The table below lists the density, Young's modulus and bulk modulus of 7 crystals that contain copper, all calculated with PBEsol in GPAW 26.7.0.

| crystal | structure | density (g/cm³) | Young's modulus (GPa) | bulk modulus (GPa) |
|---|---|---|---|---|
| Mg2InCuS4 | I-42m | 3.4 | 56.9 | 66.20 |
| CuAgCl2 | P-4m2 | 4.6 | 11.6 | 47.11 |
| ZnInCdCuS4 | I-4 | 4.7 | 68.9 | 73.21 |
| AlGaCu | half-Heusler | 5.7 | 122.3 | 100.30 |
| YSc3Cu4 | Im-3m | 5.7 | 106.8 | 91.45 |
| GaCu2BSe4 | I-4 | 5.7 | 98.8 | 84.16 |
| InCuPt2 | P4/mmm | 15.5 | 187.3 | 196.48 |

Looking at density alone, InCuPt2 leads with 15.5 g/cm³, and Mg2InCuS4 trails with 3.4 g/cm³. By and large, the higher the bulk modulus, the higher the density. The tendency has exceptions, among them Mg2InCuS4 and CuAgCl2. Although the bulk modulus of Mg2InCuS4 is higher, at 66.20 GPa against 47.11 GPa, its density is lower: 3.4 g/cm³ against 4.6 g/cm³.